### On the electron affinity, ionisation energy and band gap of films with (001) faces that contain oxygen

In this section we turn to 10 films with (001) faces that contain oxygen, whose electron affinity, ionisation energy and band gap were calculated with HSE06@PBE using GPAW and are set out in the table below. The geometries on which these values rest were obtained earlier by relaxation with PBE.

\begin{tabular}{lrrrrr}
\hline
crystal & crystal structure & film & electron affinity (eV) & ionisation energy (eV) & band gap (eV) \\
\hline
ZnWO4(001) & P2/c & 7.5 Å & 4.248 & 8.8 & 4.6 \\
KNa2AuO2(001) & Pnnm & 7.9 Å & 1.593 & 4.1 & 2.5 \\
HfSiO4(001) & P2\_1/c & 10.0 Å & 2.101 & 7.2 & 5.1 \\
Mg2ZnO3(001) & Immm & 9.1 Å & 2.813 & 5.8 & 3.0 \\
SrO(001) & rock salt & 15.6 Å & 1.033 & 4.9 & 3.8 \\
CaO(001) & rock salt & 9.7 Å & 1.041 & 5.3 & 4.3 \\
MgWO4(001) & P2/c & 10.0 Å & 3.548 & 8.9 & 5.4 \\
SiGeO4(001) & P2\_1/c & 7.1 Å & 3.675 & 8.5 & 4.9 \\
HfO2(001) & P2\_1/c & 10.5 Å & 2.346 & 8.4 & 6.1 \\
SiO2(001) & P4\_2/mnm & 6.7 Å & 4.111 & 8.4 & 4.3 \\
\hline
\end{tabular}

A tendency can be seen between the two properties, in that a higher ionisation energy usually comes with a larger band gap. A departure from this tendency is seen for ZnWO4(001) and HfO2(001). Of the two, ZnWO4(001) has the higher ionisation energy, 8.8 eV compared with 8.4 eV, whereas its band gap, 4.6 eV, is smaller than the 6.1 eV of HfO2(001). Of the crystals listed, HfO2(001) has the largest band gap, 6.1 eV, and KNa2AuO2(001) the smallest, at 2.5 eV.